Using GPAW at the r2SCAN level, we computed the Fermi velocity and density of states near the Fermi level of 13 crystals of two elements. The table collects these results. Keep in mind that the geometries come from an r2SCAN+D3(BJ) relaxation carried out beforehand.

<table>
<tr><th>crystal</th><th>structure</th><th>mean Fermi velocity (×10⁵ m/s)</th><th>DOS within 0.2 eV of the Fermi level (states/eV per atom)</th></tr>
<tr><td>AsS</td><td>rock salt</td><td>12.119</td><td>0.6</td></tr>
<tr><td>GeC</td><td>WC type</td><td>10.550</td><td>0.3</td></tr>
<tr><td>AsS</td><td>NiAs type</td><td>9.578</td><td>0.4</td></tr>
<tr><td>AsS</td><td>zinc blende</td><td>7.307</td><td>0.6</td></tr>
<tr><td>GeC</td><td>rock salt</td><td>7.134</td><td>0.4</td></tr>
<tr><td>GeC</td><td>NiAs type</td><td>6.817</td><td>0.2</td></tr>
<tr><td>TaS2</td><td>R-3m</td><td>5.276</td><td>0.5</td></tr>
<tr><td>SnTe2</td><td>R-3m</td><td>5.001</td><td>0.5</td></tr>
<tr><td>TiTe2</td><td>CdI2 type</td><td>4.036</td><td>0.4</td></tr>
<tr><td>AsS</td><td>wurtzite</td><td>3.856</td><td>0.8</td></tr>
<tr><td>HfTe2</td><td>CdI2 type</td><td>3.664</td><td>0.2</td></tr>
<tr><td>TiSe2</td><td>CdI2 type</td><td>3.237</td><td>0.2</td></tr>
<tr><td>VS2</td><td>CdI2 type</td><td>3.085</td><td>0.7</td></tr>
</table>

Of the crystals in the table, AsS (rock salt) has the highest Fermi velocity, 12.119 ×10⁵ m/s, and VS2 has the lowest, 3.085 ×10⁵ m/s. The density of states near the Fermi level does not follow the Fermi velocity in any recognisable way in this set. If we take only the 4 crystals that contain arsenic, we find a mean Fermi velocity of 8.215 ×10⁵ m/s, compared with 5.422 ×10⁵ m/s for all others.